**Crystals of space group I4/mmm: volume per atom, density of states near the Fermi level and formation energy**

Calculated with r2SCAN in the unnamed plane-wave code, the volume per atom, density of states near the Fermi level and formation energy of 12 crystals of space group I4/mmm are collected in the table below. The mean atomic mass is not a calculated result but follows from the formula.

| crystal | volume per atom (Å³) | DOS within 0.2 eV of the Fermi level (states/eV per atom) | formation energy (eV/atom) | mean atomic mass (u) |
|---|---|---|---|---|
| ZrTi2C3 | 11.22 | 0.125 | -0.97 | 37 |
| BaAg2Ge2 | 22.99 | 0.353 | -0.36 | 100 |
| ZrTa2N3 | 11.09 | 0.355 | -1.28 | 83 |
| LaRu2Si2 | 17.88 | 0.390 | -0.95 | 79 |
| TlCu2Se2 | 21.29 | 0.464 | -0.32 | 98 |
| Hf2Nb2C3 | 13.37 | 0.589 | -0.77 | 83 |
| CsN2 | 25.84 | 0.647 | -0.23 | 54 |
| NbRu2 | 15.14 | 0.743 | -0.06 | 98 |
| LaMg2Zn2 | 22.97 | 0.780 | -0.26 | 64 |
| V7Fe | 12.70 | 1.074 | -0.04 | 52 |
| Nb7W | 17.69 | 1.232 | -0.01 | 104 |
| CsS2 | 35.51 | 1.463 | -0.70 | 66 |

As a rule, a higher formation energy goes with a higher density of states near the Fermi level in this table, though not in every case. One exception is CsN2: its formation energy is higher than that of CsS2 (-0.23 eV/atom against -0.70 eV/atom), yet its density of states near the Fermi level is lower (0.647 states/eV per atom against 1.463 states/eV per atom). Similarly, the formation energy of BaAg2Ge2 (-0.36 eV/atom) is higher than that of LaRu2Si2 (-0.95 eV/atom), and yet the density of states near the Fermi level of BaAg2Ge2, 0.353 states/eV per atom, is lower than the 0.390 states/eV per atom of LaRu2Si2.